## Effective electron mass and formation energy of crystals that contain oxygen

For this table I ran GPAW with PBE on 18 crystals that contain oxygen and took their effective electron mass and formation energy from the output.

```
crystal                electron mass (mₑ)  formation energy (eV/atom)
LuScP2O8 (I-4m2)                     3.28                     −2.8687
Sc2TaNbO8 (Cmmm)                     0.95                     −3.0901
BaZrHfSnO6 (R3m)                     0.81                     −2.8777
ZrHf2GeO8 (Amm2)                     0.74                     −2.8495
La2InBiO6 (P-6m2)                    0.70                     −2.3785
BaNbAsO6 (P312)                      0.67                     −2.2442
SrHfO3 (P4mm)                        0.60                     −3.2909
SiGe3O8 (C2)                         0.58                     −1.8370
SiGeO4 (Cc)                          0.57                     −2.1146
Sr2Zr2Se5O (Amm2)                    0.51                     −1.7499
TaSbO5 (Cmcm)                        0.42                     −1.8632
Sr3CdPtO6 (R-3c)                     0.40                     −1.9478
MgHfO3 (Cmcm)                        0.39                     −2.9812
Ba4TiSn3O12 (Im-3m)                  0.30                     −2.3913
HfSi2Ge2Sn3O16 (Pmm2)                0.25                     −1.9776
CaSn2PbO6 (Pmm2)                     0.25                     −1.7236
MgZn2O3 (Cmc2_1)                     0.23                     −1.8219
SnO2 (Pbcn)                          0.17                     −1.6244
```

Of all the crystals here, LuScP2O8 has the largest effective electron mass, 3.28 mₑ, and SnO2 the smallest effective electron mass, 0.17 mₑ. There is a loose tendency for crystals with a larger effective electron mass to have a lower formation energy. BaNbAsO6 and MgHfO3 don't fit the trend. Although BaNbAsO6 has the larger effective electron mass (0.67 mₑ versus 0.39 mₑ), its formation energy is higher: −2.2442 eV/atom against −2.9812 eV/atom.